## Volume per atom, maximum zone-centre phonon frequency without LO shift, Fermi velocity and density for a set of crystals of two elements

Values of volume per atom, maximum zone-centre phonon frequency without LO shift, Fermi velocity and density for 11 crystals of two elements are given below. They were calculated with CP2K at the PBE level.

\begin{tabular}{lrrrr}
\hline
crystal & volume per atom (Å³) & max. phonon at Γ, no LO shift (cm⁻¹) & mean Fermi velocity (×10⁵ m/s) & density (g/cm³) \\
\hline
VN (zinc blende) & 10.87 & 525.3 & 2.38 & 4.96 \\
PdRh (P4/mmm) & 14.79 & 218.8 & 3.41 & 11.75 \\
LiNi (CsCl type) & 11.22 & 430.6 & 3.49 & 4.86 \\
FeN (zinc blende) & 9.48 & 623.8 & 3.65 & 6.12 \\
TiMo3 (Cmmm) & 15.86 & 249.3 & 4.42 & 8.79 \\
IrTe2 (CdI2 type) & 26.07 & 164.1 & 4.80 & 9.50 \\
Si3C (P3m1) & 14.80 & 700.3 & 4.94 & 2.70 \\
AuPd (P4/mmm) & 16.59 & 181.1 & 5.00 & 15.18 \\
MoC2 (I4/mmm) & 9.44 & 1306.5 & 5.45 & 7.04 \\
Pd2Si (I4/mmm) & 15.80 & 314.0 & 7.01 & 8.44 \\
InHg (R-3m) & 27.59 & 108.0 & 11.77 & 9.49 \\
\hline
\end{tabular}

A higher maximum zone-centre phonon frequency without LO shift tends to go with a smaller volume per atom. This is a tendency, not a strict rule. Si3C and VN go against this tendency. Si3C has the higher maximum zone-centre phonon frequency without LO shift of the two (700.3 cm⁻¹ against 525.3 cm⁻¹). Yet its volume per atom is larger: 14.80 Å³ against 10.87 Å³. InHg and MoC2 mark the two ends of the volume per atom range. The value is 27.59 Å³ for InHg and 9.44 Å³ for MoC2.